### Table of maximum shift of a host atom, outward shift of the neighbours and defect formation energy for point defects in crystals that contain rhodium

Below are PET-OMat-S values of maximum shift of a host atom, outward shift of the neighbours and defect formation energy for 10 point defects in crystals that contain rhodium, all calculated with UPET.

```
crystal    crystal structure                               defect  max. shift of a host atom (Å)  mean outward shift of neighbours (Å)  defect formation energy (eV)
TiMnRh2              Heusler         Rh vacancy, cell of 31 atoms                           0.08                                 −0.07                         1.820
Fe4Co3Rh              P4/mmm         Rh vacancy, cell of 31 atoms                           0.13                                 −0.13                         1.390
AlRh3               P6_3/mmc         Rh vacancy, cell of 23 atoms                           0.08                                 −0.03                         1.456
Al5Rh4Ir                P4/m  Ir-on-Rh antisite, cell of 30 atoms                           0.01                                  0.01                         0.248
Al4CuRh                 I422         Cu vacancy, cell of 23 atoms                           0.04                                 −0.03                         0.928
Li4RhH4                 I4/m         Rh vacancy, cell of 35 atoms                           0.38                                  0.38                         1.507
RhSi                   P2_13         Rh vacancy, cell of 31 atoms                           0.17                                 −0.03                         0.194
Rh2P            antifluorite   P-on-Rh antisite, cell of 24 atoms                           0.10                                  0.10                         4.726
Al3CoPtRh               P4mm  Pt-on-Co antisite, cell of 24 atoms                           0.07                                  0.07                        −0.578
RhGe                    Pnma         Ge vacancy, cell of 31 atoms                           0.12                                  0.01                         2.645
```

The Rh vacancy in Li4RhH4 has the largest outward shift of the neighbours (0.38 Å) and the Rh vacancy in Fe4Co3Rh the smallest outward shift of the neighbours (−0.13 Å). Compared across the table, outward shift of the neighbours and defect formation energy follow no evident pattern. The defects are neutral, and their energies refer to atoms exchanged with the pure elements.